# Calculated density, shear modulus and bulk modulus for crystals that contain nickel

Each row is one of 9 crystals that contain nickel. The columns give density, shear modulus and bulk modulus. Every value was calculated with SevenNet-l3i5, using SevenNet.

\begin{tabular}{lrrr}
\hline
crystal & density (g/cm³) & shear modulus (GPa) & bulk modulus (GPa) \\
\hline
Fe2CoNi (Heusler) & 8.86 & 51.1 & 213 \\
NiPd (Pmmn) & 10.39 & 65.9 & 183 \\
ScVNi2 (P4/mmm) & 6.27 & 39.9 & 162 \\
NiCu4Ag (Pm) & 9.13 & 35.7 & 134 \\
MnFeCo3Ni3 (P4mm) & 8.80 & 80.1 & 131 \\
NiAg2Sn (Pmm2) & 9.52 & 18.6 & 109 \\
InNiAg2Au (R3m) & 11.01 & 17.2 & 105 \\
Ti2Al9NiPt3 (R3) & 6.59 & 30.8 & 104 \\
NiCuSn2 (Pmma) & 8.22 & 18.9 & 93 \\
\hline
\end{tabular}

At the top of the bulk modulus range is Fe2CoNi, with 213 GPa. At the bottom is NiCuSn2, with 93 GPa. Sorting by bulk modulus roughly sorts by shear modulus too. The crystals with a higher bulk modulus mostly show a higher shear modulus. Compare Fe2CoNi with MnFeCo3Ni3. The bulk modulus of Fe2CoNi is higher, at 213 GPa against 131 GPa. The shear modulus of Fe2CoNi is lower, at 51.1 GPa against 80.1 GPa. This breaks the trend.